Calculated minimum optical phonon frequency and volume per atom for 8 crystals of three elements are given in the table. The calculations used r2SCAN as implemented in the unnamed plane-wave code.

```
crystal   structure  min. optical phonon at Γ (cm⁻¹)  volume per atom (Å³)
Sc2AlN3        C2/c                            20.38                  10.4
GdGa3O6          R3                           125.90                  10.7
WMoO4          Cmmm                           131.67                  11.0
Ir4SiGe3         R3                            88.54                  14.2
GePb4C3       P-4m2                            32.95                  21.8
MgGeP2        I-42d                           114.83                  22.1
GePbP2        I-42d                            47.77                  24.0
Al5GaSb6       Pmm2                            47.34                  29.4
```

The volume per atom ranges from 10.4 Å³ for Sc2AlN3 to 29.4 Å³ for Al5GaSb6. Comparing the volume per atom with the minimum optical phonon frequency across the table, no consistent relation emerges. Although the volume per atom is almost identical for GePb4C3 (21.8 Å³) and MgGeP2 (22.1 Å³), the minimum optical phonon frequency differs markedly: 32.95 cm⁻¹ against 114.83 cm⁻¹.